# Outward shift of the neighbours and maximum atomic spin moment in a set of point defects in crystals that contain oxygen

Using the unnamed code with r2SCAN+D3(BJ)-ATM, the outward shift of the neighbours and maximum atomic spin moment of 15 point defects in crystals that contain oxygen were calculated, and they are listed in the following table.

| crystal | crystal structure | defect | mean outward shift of neighbours (Å) | max. spin moment of an atom (μB) |
|---|---|---|---|---|
| BaTiO3 | P4mm | Ti vacancy, cell of 39 atoms | 0.2 | 0.61 |
| Al2O3 | R3m | Al vacancy (5-fold site), cell of 34 atoms | 0.0 | 0.51 |
| Sr3GeO5 | P-43m | Ge vacancy, cell of 35 atoms | 0.3 | 0.70 |
| GeSnO4 | Cmmm | Ge vacancy, cell of 23 atoms | 0.1 | 0.52 |
| Al2Ga2SnO8 | C2/m | Al vacancy, cell of 38 atoms | 0.1 | 0.62 |
| Ga3InCu4O8 | P2/m | Cu vacancy (site 1 of 2), cell of 31 atoms | 0.1 | 0.15 |
| ZrHf2TiO8 | P-42m | Hf vacancy, cell of 47 atoms | 0.2 | 0.55 |
| ScGaIn2O6 | R3 | Sc vacancy, cell of 39 atoms | 0.2 | 0.59 |
| Ca2VO3 | C2/m | O vacancy (next to 3 Ca and 3 V), cell of 47 atoms | 0.0 | 2.32 |
| MgSiO3 | R3c | Si vacancy, cell of 39 atoms | 0.2 | 0.49 |
| LiRuBi2O6 | P2_1/c | Li vacancy, cell of 39 atoms | 0.1 | 1.62 |
| Zr2HfTiO8 | I-4 | Ti vacancy, cell of 47 atoms | 0.2 | 0.75 |
| GaCuO2 | R-3m | Ga vacancy, cell of 27 atoms | 0.2 | 0.34 |
| Y2Si2O7 | C2/m | Y vacancy, cell of 32 atoms | 0.3 | 0.52 |
| VClO | Pmmn | V vacancy, +1.5% biaxial strain in the (001) plane, cell of 23 atoms | 0.2 | 1.31 |

Comparing the maximum atomic spin moment with the outward shift of the neighbours across the table reveals no clear pattern. Among these crystals, the maximum atomic spin moment is largest for the O vacancy in Ca2VO3 (2.32 μB) and smallest for the Cu vacancy in Ga3InCu4O8 (0.15 μB). With a maximum atomic spin moment of 0.51 μB, the Al vacancy in Al2O3 is very close to the Y vacancy in Y2Si2O7 (0.52 μB), but its outward shift of the neighbours of 0.0 Å differs clearly from the 0.3 Å of the Y vacancy in Y2Si2O7.